Computed Fermi velocity and density of states near the Fermi level of crystals of space group I4mm

The table lists the Fermi velocity and density of states near the Fermi level of 9 crystals of space group I4mm, calculated with r2SCAN in VASP. All structures used here were relaxed beforehand with PBE. The mean atomic mass is not a calculated result but follows directly from the chemical formula.

```
crystal  mean Fermi velocity (×10⁵ m/s)  DOS within 0.2 eV of the Fermi level (states/eV per atom)  mean atomic mass (u)
NiCuRu                            2.866                                                      1.199                    74
MnFeCo                            3.634                                                      0.732                    57
CoNiCu                            3.717                                                      0.731                    60
FeCoPt                            4.465                                                      0.593                   103
CuSnO2                            2.433                                                      0.454                    54
AlNiAg                            7.389                                                      0.383                    65
TaSiGe                            8.125                                                      0.264                    94
SnP                              13.867                                                      0.243                    75
AlCuAg                           11.520                                                      0.215                    66
```

Where the density of states near the Fermi level is higher, the Fermi velocity is usually lower. Compared with CuSnO2, MnFeCo has a higher density of states near the Fermi level (0.732 states/eV per atom against 0.454 states/eV per atom) but a higher Fermi velocity (3.634 ×10⁵ m/s against 2.433 ×10⁵ m/s), contrary to the trend. The Fermi velocity spans from 2.433 ×10⁵ m/s for CuSnO2 to 13.867 ×10⁵ m/s for SnP. The 3 crystals that contain cobalt have a mean Fermi velocity of 3.939 ×10⁵ m/s, compared with 7.700 ×10⁵ m/s for the others.